**Calculated band gaps for crystals of two elements**

The table lists band gaps for 12 crystals of two elements, calculated with HSEsol in VASP 6.6.1. Before these calculations, all structures were relaxed with PBEsol. The mean atomic mass is not a result of the calculations, but follows directly from the chemical formula.

| crystal | mean atomic mass (u) | band gap (eV) |
|---|---|---|
| NaSi2 (P4_132) | 26.39 | 0.00 |
| CuO (wurtzite) | 39.77 | 0.00 |
| SiO2 (Pa-3) | 20.03 | 6.33 |
| CdSe2 (Pa-3) | 90.12 | 1.56 |
| SbO2 (C2/c) | 51.25 | 3.32 |
| RuAs2 (Pnnm) | 83.64 | 1.07 |
| WO2 (rutile) | 71.95 | 0.00 |
| TiO2 (Fd-3m) | 26.62 | 4.82 |
| ZnTe (NiAs type) | 96.49 | 0.00 |
| FeSe2 (Pnnm) | 71.26 | 1.47 |
| BP (NiAs type) | 20.89 | 0.00 |
| SiSn (Cm) | 73.40 | 0.34 |

The 5 crystals that contain oxygen have a mean band gap of 2.89 eV, compared with 0.63 eV for the others. The band gap and the mean atomic mass vary largely independently of one another across the table.